**Point defects in crystals that contain platinum: defect formation energy and maximum gap near the Fermi level**

We now look at 8 point defects in crystals that contain platinum. Their defect formation energy and maximum gap near the Fermi level, as given below, come from PBEsol calculations carried out in VASP.

| crystal | crystal structure | defect | defect formation energy (eV) | max. gap near the Fermi level (eV) |
|---|---|---|---|---|
| K2PtCl6 | Fm-3m | Cl vacancy, cell of 35 atoms | 1.744 | 0.519 |
| PtSeS | – | S-on-Se antisite, sheet, cell of 36 atoms | −0.134 | 1.522 |
| PtSnS4 | Imma | Sn-on-Pt antisite, cell of 24 atoms | −0.094 | 0.736 |
| Pt2SnSe3S3 | – | Se vacancy (site 3 of 3), sheet, cell of 26 atoms | 1.977 | 0.404 |
| TiPtGe | R3m | Pt-on-Ge antisite, −0.5% biaxial strain in the (111) plane, cell of 24 atoms | 2.419 | 0.272 |
| PtSnTeSe2S | – | Te vacancy, sheet, cell of 35 atoms | 1.635 | 0.515 |
| TiPtSn | half-Heusler | Pt-on-Ti antisite, cell of 24 atoms | 3.373 | 0.279 |
| ZrPtSi | half-Heusler | Cu interstitial, cell of 25 atoms | 1.371 | 0.590 |

There is a general tendency for the defect formation energy to be lower in crystals whose maximum gap near the Fermi level is larger. Not every pair follows this. Although the Cl vacancy in K2PtCl6 has a larger maximum gap near the Fermi level than the Te vacancy in PtSnTeSe2S (0.519 eV against 0.515 eV), its defect formation energy is higher (1.744 eV against 1.635 eV). We treat the defects as neutral, and we take the pure elements as the reservoir for atoms that are added or removed.